**Crystals that contain tellurium: densities of states near the Fermi level**

PBE calculations in SIESTA 5.4.2 give the densities of states near the Fermi level of the 8 crystals that contain tellurium listed here. All structures had first been relaxed, using r2SCAN. Mean atomic masses are taken from the formulas, not from the calculations.

```json
[
  {"crystal": "CdPbTe2", "structure": "R-3m", "mean atomic mass (u)": 143.7, "DOS within 0.2 eV of the Fermi level (states/eV per atom)": 0.08},
  {"crystal": "Cd4SnTe2S3", "structure": "I4mm", "mean atomic mass (u)": 92.0, "DOS within 0.2 eV of the Fermi level (states/eV per atom)": 0.16},
  {"crystal": "In5AgTe3", "structure": "P-62m", "mean atomic mass (u)": 118.3, "DOS within 0.2 eV of the Fermi level (states/eV per atom)": 0.36},
  {"crystal": "Al4TeSeS2", "structure": "Fmm2", "mean atomic mass (u)": 47.3, "DOS within 0.2 eV of the Fermi level (states/eV per atom)": 0.08},
  {"crystal": "ScTe", "structure": "P6_3/mmc", "mean atomic mass (u)": 86.3, "DOS within 0.2 eV of the Fermi level (states/eV per atom)": 0.58},
  {"crystal": "Ga2GeTe4", "structure": "I-4m2", "mean atomic mass (u)": 103.2, "DOS within 0.2 eV of the Fermi level (states/eV per atom)": 0.59},
  {"crystal": "CsTaTe3", "structure": "P6_3/mmc", "mean atomic mass (u)": 139.3, "DOS within 0.2 eV of the Fermi level (states/eV per atom)": 0.41},
  {"crystal": "BaTiTe3", "structure": "P6_3/mmc", "mean atomic mass (u)": 113.6, "DOS within 0.2 eV of the Fermi level (states/eV per atom)": 0.44}
]
```

No clear link between mean atomic mass and density of states near the Fermi level appears in these data.